### Electron affinity, ionisation energy and band gap of films with (001) faces

The numbers below are calculated, not measured. They give electron affinity, ionisation energy and band gap for 14 films with (001) faces, from HSE06 runs in VASP 6.6.1. All crystal structures come from an earlier relaxation with PBEsol.

```
crystal         crystal structure                     film  electron affinity (eV)  ionisation energy (eV)  band gap (eV)
CdS(001)                rock salt                   13.6 Å                    4.64                    5.63            1.0
TeO2(001)                P4_32_12                   11.2 Å                    2.61                    6.82            4.2
CsI(001)                rock salt                    3.8 Å                    1.29                    6.03            4.7
HfO2(001)                  rutile                    6.4 Å                    1.88                    7.61            5.7
Na2AgCl3(001)                   –   8 Å, Na at the surface                    2.15                    5.67            3.5
TiO2(001)                  P2_1/c                    9.9 Å                    4.34                    8.69            4.3
RhAsTe(001)                 P2_13                   12.3 Å                    4.55                    5.12            0.6
SnF2(001)                P4_12_12                    6.1 Å                    2.53                    6.50            4.0
Si(001)                   diamond          8.2 Å, H-capped                    3.41                    5.59            2.2
NaAgCl2(001)                    –  11 Å, Na at the surface                    2.38                    5.65            3.3
Os3Se4S2(001)                   –    9 Å, S at the surface                    4.53                    5.38            0.8
Zn3W3S4O8(001)                  –    7 Å, S at the surface                    4.74                    7.51            2.8
HfTiO4(001)                  P2/c                    7.6 Å                    3.23                    7.03            3.8
CaTe(001)               rock salt                   15.7 Å                    2.63                    5.08            2.5
```

Of all these crystals, TiO2(001) has the highest ionisation energy and CaTe(001) the lowest. The values are 8.69 eV and 5.08 eV. There is a rough trend. A larger band gap mostly comes with a higher ionisation energy. Zn3W3S4O8(001) and CsI(001) are a counterexample. With 4.7 eV against 2.8 eV, CsI(001) has the larger band gap. But its ionisation energy is lower: 6.03 eV, against 7.51 eV for Zn3W3S4O8(001). Group the crystals by whether they contain oxygen. The 5 that do have a mean ionisation energy of 7.53 eV. The others come to 5.63 eV.